## Volume per atom, bulk modulus, formation energy and maximum zone-centre phonon frequency without LO shift, calculated for crystals that contain barium

For 10 crystals that contain barium, volume per atom, bulk modulus, formation energy and maximum zone-centre phonon frequency without LO shift were calculated with PBEsol in VASP, and the table gives the results.

| crystal | volume per atom (Å³) | bulk modulus (GPa) | formation energy (eV/atom) | max. phonon at Γ, no LO shift (cm⁻¹) |
|---|---|---|---|---|
| BaZr2PbO6 (Pmm2) | 14.6 | 145 | −2.98 | 708.6 |
| BaInAuAs2 (P3m1) | 27.1 | 53 | −0.55 | 199.3 |
| Ba2BiPO6 (Fm-3m) | 13.4 | 151 | −2.28 | 735.1 |
| Ba3GeTe4 (Pm-3m) | 39.2 | 34 | −1.17 | 125.9 |
| Ba2TiPbO6 (Amm2) | 14.5 | 112 | −2.48 | 681.7 |
| BaPb2S3 (P-3m1) | 27.8 | 55 | −1.05 | 239.4 |
| Ba2AsCl (R-3m) | 35.1 | 28 | −1.73 | 149.8 |
| BaTiSe3 (P3m1) | 26.1 | 56 | −1.24 | 295.3 |
| BaPbH6 (R-3m) | 13.2 | 34 | 0.14 | 1373.2 |
| BaCa2S3 (P-3m1) | 25.5 | 55 | −2.13 | 297.9 |

The formation energy is highest for BaPbH6 and lowest for BaZr2PbO6. Formation energy and bulk modulus tend to move in opposite directions in this table.

An exception is BaInAuAs2. Its formation energy, −0.55 eV/atom, is higher than that of Ba2AsCl, −1.73 eV/atom, but its bulk modulus, 53 GPa, is higher than the 28 GPa of Ba2AsCl. The formation energy averages −2.58 eV/atom among the 3 crystals that contain oxygen and −1.10 eV/atom among the rest.